# Point defects in crystals that contain oxygen: change in volume per atom and distance to the site's neighbours

The following table gives change in volume per atom and distance to the site's neighbours for 13 point defects in crystals that contain oxygen, as calculated by MACE 0.3.16 at the MACE-MPA-0 level.

```json
[
  {"crystal": "TiSiO4", "crystal structure": "C2", "defect": "N-doped, cell of 36 atoms", "change in volume (%)": 2.39, "mean distance to neighbours (Å)": 1.657},
  {"crystal": "In2Si2O7", "crystal structure": "C2/m", "defect": "12.5% Nb", "change in volume (%)": 3.00, "mean distance to neighbours (Å)": 1.879},
  {"crystal": "TaNbO5", "crystal structure": "Immm", "defect": "Ti-doped, cell of 28 atoms", "change in volume (%)": -1.03, "mean distance to neighbours (Å)": 1.956},
  {"crystal": "CaTiO3", "crystal structure": "Pnma", "defect": "V-doped, cell of 40 atoms", "change in volume (%)": -0.10, "mean distance to neighbours (Å)": 1.963},
  {"crystal": "Sc2AlGaO6", "crystal structure": "Cm", "defect": "25% Mg", "change in volume (%)": 2.01, "mean distance to neighbours (Å)": 1.966},
  {"crystal": "HfSnO4", "crystal structure": "Cmmm", "defect": "6.25% N, −0.8% biaxial strain in the (010) plane", "change in volume (%)": 0.32, "mean distance to neighbours (Å)": 2.025},
  {"crystal": "SrLi2Nb2O7", "crystal structure": "Cmcm", "defect": "N-doped, cell of 24 atoms", "change in volume (%)": -0.07, "mean distance to neighbours (Å)": 2.050},
  {"crystal": "NaCuO2", "crystal structure": "C2/m", "defect": "25% F", "change in volume (%)": 1.38, "mean distance to neighbours (Å)": 2.073},
  {"crystal": "CrBO3", "crystal structure": "R-3c", "defect": "Co-doped, cell of 40 atoms", "change in volume (%)": 0.19, "mean distance to neighbours (Å)": 2.074},
  {"crystal": "Al3GaO6", "crystal structure": "R3", "defect": "Zr-doped, cell of 40 atoms", "change in volume (%)": 2.99, "mean distance to neighbours (Å)": 2.104},
  {"crystal": "BiSeO", "crystal structure": "I4/mmm", "defect": "S-doped, cell of 30 atoms", "change in volume (%)": -0.92, "mean distance to neighbours (Å)": 2.249},
  {"crystal": "Y2O3", "crystal structure": "Ia-3", "defect": "Se-doped, cell of 40 atoms", "change in volume (%)": 2.86, "mean distance to neighbours (Å)": 2.690},
  {"crystal": "NbPbO3", "crystal structure": "cubic perovskite", "defect": "14.3% In", "change in volume (%)": -0.07, "mean distance to neighbours (Å)": 2.961}
]
```

Change in volume per atom and distance to the site's neighbours show no clear relation in this table. Among the crystals listed, distance to the site's neighbours is largest for NbPbO3 with 14.3% In and smallest for N-doped TiSiO4, with 2.961 Å and 1.657 Å respectively.